Calculated maximum shift of a host atom and defect formation energy for sulfur vacancies

This table gives calculated values of the maximum shift of a host atom and defect formation energy for 7 sulfur vacancies, obtained with MACE-MPA-0+D3(BJ) in MACE 0.3.16.

\begin{tabular}{lrrrr}
\hline
crystal & crystal structure & defect & max. shift of a host atom (Å) & defect formation energy (eV) \\
\hline
MgHgS2 & R3m & S vacancy (next to 3 Hg and 1 Mg), cell of 27 atoms & 0.661 & 1.8 \\
Sn2Se3S & P3m1 & S vacancy, cell of 23 atoms & 0.599 & 1.6 \\
WMoSeS3 & P3m1 & S vacancy (site 2 of 6), cell of 35 atoms & 0.047 & 3.6 \\
ZrSeS & Imma & S vacancy, cell of 23 atoms & 0.319 & 2.7 \\
WMoS4 & P-6m2 & S vacancy (next to 3 Mo), +2.25\% biaxial strain in the (0001) plane, cell of 23 atoms & 0.107 & 3.1 \\
W3MoS8 & Imm2 & S vacancy (site 2 of 4), cell of 23 atoms & 0.063 & 3.5 \\
GeSeS & – & S vacancy, sheet, cell of 35 atoms & 0.275 & 0.9 \\
\hline
\end{tabular}

Sorted by maximum shift of a host atom, the crystals fall roughly into the reverse order by defect formation energy. A larger maximum shift of a host atom usually comes with a lower defect formation energy. Compare the S vacancy in MgHgS2 (maximum shift of a host atom 0.661 Å, defect formation energy 1.8 eV) with the S vacancy in GeSeS (maximum shift of a host atom 0.275 Å, defect formation energy 0.9 eV). The maximum shift of a host atom is larger for the S vacancy in MgHgS2, but the defect formation energy is higher, contrary to the tendency. Of the crystals listed, the S vacancy in WMoSeS3 has the highest defect formation energy, 3.6 eV, and the S vacancy in GeSeS has the lowest, 0.9 eV. The defects carry no charge, and the atoms added or removed are exchanged with the pure elements.